## Films that contain tin compared by ionisation energy, electron affinity and minimum direct gap

The table collects r2SCAN results from VASP for the ionisation energy, electron affinity and minimum direct gap of 14 films that contain tin. The structures come from a prior relaxation with PBE.

| crystal | crystal structure | film | ionisation energy (eV) | electron affinity (eV) | minimum direct gap (eV) |
|---|---|---|---|---|---|
| SnO2(100) | I4/m | 16.2 Å | 7.46 | 6.52 | 1.37 |
| GeSnO4(001) | P2/c | 7.6 Å | 7.69 | 6.46 | 1.24 |
| CdSnO3(100) | C2/m | 17.4 Å | 7.12 | 5.99 | 1.13 |
| SnSiO4(100) | P-42_1m | 9.1 Å | 7.78 | 5.40 | 2.39 |
| HfSnO4(100) | P-42_1m | 9.7 Å | 8.22 | 5.35 | 2.87 |
| Cs2SnI6(111) | Fm-3m | 7.0 Å | 6.06 | 5.11 | 0.95 |
| Si3SnC4(11-20) | R3m | 8.1 Å | 5.09 | 4.85 | 0.42 |
| ZnSnSb2(110) | I-42d | 9.0 Å | 4.74 | 4.49 | 0.75 |
| Cs2SnCl6(100) | Fm-3m | 15.2 Å | 7.52 | 4.44 | 3.08 |
| GeSn(11-20) | R-3m | 8.8 Å, H-capped | 4.66 | 4.18 | 0.47 |
| Ge2SnTe3(010) | Cm | 4.3 Å | 4.78 | 4.14 | 0.81 |
| SiSn(100) | Pmm2 | 10.7 Å, H-capped | 4.66 | 3.56 | 1.09 |
| Si2Ge3Sn(11-20) | P3m1 | 8.2 Å, H-capped | 4.73 | 3.34 | 1.43 |
| Si3Sn(11-20) | R3m | 6.1 Å, H-capped | 4.99 | 3.31 | 1.68 |

- With 6.52 eV, SnO2(100) tops the table in electron affinity, and Si3Sn(11-20) comes last with 3.31 eV.
- The data show a broad trend in which the ionisation energy is higher where the electron affinity is larger.
- Compared with HfSnO4(100), SnO2(100) has a larger electron affinity (6.52 eV against 5.35 eV) but a lower ionisation energy (7.46 eV against 8.22 eV), contrary to the trend.